The following table gives the formation energy, minimum optical phonon frequency and electron–phonon coupling constant of 18 crystals that contain indium. Every value in it was calculated with PBEsol in the unnamed plane-wave code.

<table>
<tr><th>crystal</th><th>structure</th><th>formation energy (eV/atom)</th><th>min. optical phonon at Γ (cm⁻¹)</th><th>electron–phonon coupling λ</th></tr>
<tr><td>In2Ni3Au</td><td>P6/mmm</td><td>-0.04</td><td>28.93</td><td>0.40</td></tr>
<tr><td>In2Co</td><td>I4/mcm</td><td>-0.01</td><td>42.91</td><td>0.33</td></tr>
<tr><td>Mg2InN</td><td>R-3m</td><td>-0.50</td><td>46.08</td><td>0.61</td></tr>
<tr><td>Ti2InB</td><td>P6_3/mmc</td><td>-0.41</td><td>62.87</td><td>0.34</td></tr>
<tr><td>Ti2InC</td><td>P6_3/mmc</td><td>-0.77</td><td>67.45</td><td>0.13</td></tr>
<tr><td>SrMg2InSn</td><td>I4mm</td><td>-0.42</td><td>69.55</td><td>0.21</td></tr>
<tr><td>InCuPd2</td><td>P3m1</td><td>-0.01</td><td>69.77</td><td>0.28</td></tr>
<tr><td>In2AuPd2</td><td>P3m1</td><td>-0.41</td><td>69.96</td><td>0.39</td></tr>
<tr><td>InCu4Au</td><td>F-43m</td><td>-0.03</td><td>71.26</td><td>0.39</td></tr>
<tr><td>InAu2Pd</td><td>P4/mmm</td><td>-0.30</td><td>74.25</td><td>0.42</td></tr>
<tr><td>InAg2Au</td><td>P4/mmm</td><td>-0.11</td><td>74.76</td><td>0.36</td></tr>
<tr><td>InAu2Pd</td><td>I-4m2</td><td>-0.29</td><td>82.68</td><td>0.38</td></tr>
<tr><td>InCuAuSb</td><td>P3m1</td><td>-0.12</td><td>84.05</td><td>0.36</td></tr>
<tr><td>In2Ni</td><td>I4/mcm</td><td>-0.15</td><td>88.52</td><td>0.40</td></tr>
<tr><td>In2Ag</td><td>antifluorite</td><td>-0.04</td><td>106.77</td><td>0.45</td></tr>
<tr><td>InPd2Sb</td><td>P-6m2</td><td>-0.46</td><td>112.67</td><td>0.49</td></tr>
<tr><td>InNiCu2</td><td>P4/mmm</td><td>-0.03</td><td>122.43</td><td>0.25</td></tr>
<tr><td>Ti3InC</td><td>Pm-3m</td><td>-0.63</td><td>168.56</td><td>0.26</td></tr>
</table>

At one end of the range in electron–phonon coupling constant stands Mg2InN with 0.61, at the other Ti2InC with 0.13. I can make out no clear relation between electron–phonon coupling constant and minimum optical phonon frequency in this table. If I average the electron–phonon coupling constant over the 3 crystals that contain titanium, I get 0.24. For the rest the mean is 0.38.